Point defects in crystals that contain selenium: outward shift of the neighbours, maximum shift of a host atom and defect formation energy

The table listed the outward shift of the neighbours, maximum shift of a host atom and defect formation energy of 7 point defects in crystals that contain selenium, calculated with PBEsol in GPAW.

| crystal | crystal structure | defect | mean outward shift of neighbours (Å) | max. shift of a host atom (Å) | defect formation energy (eV) |
|---|---|---|---|---|---|
| ZnGeSeC | I2_12_12_1 | Se-on-C antisite, cell of 32 atoms | 0.41 | 0.7 | -0.176 |
| GeSb2Te2Se2 | R-3m | Se-on-Te antisite, cell of 28 atoms | 0.00 | 0.1 | 0.005 |
| CsRbTeSe4 | Cm | Te-on-Se antisite (site 2 of 2), cell of 28 atoms | 0.08 | 0.1 | 0.217 |
| Ge4SeS7 | R3m | S vacancy (site 2 of 3), cell of 23 atoms | 0.08 | 0.4 | 0.919 |
| Ag2WGeSe6 | R3 | Ag vacancy (site 2 of 2), cell of 29 atoms | -0.10 | 0.1 | 0.655 |
| SrLa2Se2S2 | Cc | La vacancy (site 2 of 2), cell of 27 atoms | 0.19 | 0.6 | 7.045 |
| InSbTe2Se | – | Te-on-Se antisite, sheet, cell of 35 atoms | 0.09 | 0.2 | 0.411 |

Crystals with a larger outward shift of the neighbours tended to have a larger maximum shift of a host atom as well. The tendency did not hold for the Te-on-Se antisite in InSbTe2Se and the S vacancy in Ge4SeS7. With a larger outward shift of the neighbours (0.09 Å against 0.08 Å), the Te-on-Se antisite in InSbTe2Se nevertheless had the smaller maximum shift of a host atom of the two (0.2 Å against 0.4 Å). The outward shift of the neighbours ranged from -0.10 Å for the Ag vacancy in Ag2WGeSe6 to 0.41 Å for the Se-on-C antisite in ZnGeSeC.